Using VASP with PBE, we calculated the maximum gap near the Fermi level and maximum atomic spin moment of 8 point defects in crystals that contain iodine. The table summarizes the values.

| crystal | crystal structure | defect | max. gap near the Fermi level (eV) | max. spin moment of an atom (μB) |
|---|---|---|---|---|
| Ba2I2O | Ibam | 25% Se | 2.50 | 0.418 |
| Cs3La3Si2I4 | Cc | Hf-doped, cell of 24 atoms | 0.30 | 0.196 |
| RbI | rock salt | I vacancy, cell of 31 atoms | 3.19 | 0.007 |
| CsCu2I3 | Cmcm | Te-doped, cell of 24 atoms | 1.89 | 0.234 |
| Cs2SnI6 | Fm-3m | Cs vacancy, cell of 35 atoms | 0.25 | 0.026 |
| Cs2SnI3Br3 | Fmm2 | 16.7% S | 1.98 | 0.341 |
| Li4PbSe2I2 | P4/mmm | 12.5% S | 0.81 | 0.060 |
| GeI2 | – | I-on-Ge antisite, sheet, cell of 36 atoms | 1.51 | 0.839 |

Knowing the maximum atomic spin moment of a crystal in this table says little about its maximum gap near the Fermi level. Of the crystals in the table, the I-on-Ge antisite in GeI2 has the largest maximum atomic spin moment, at 0.839 μB, and the I vacancy in RbI has the smallest, at 0.007 μB.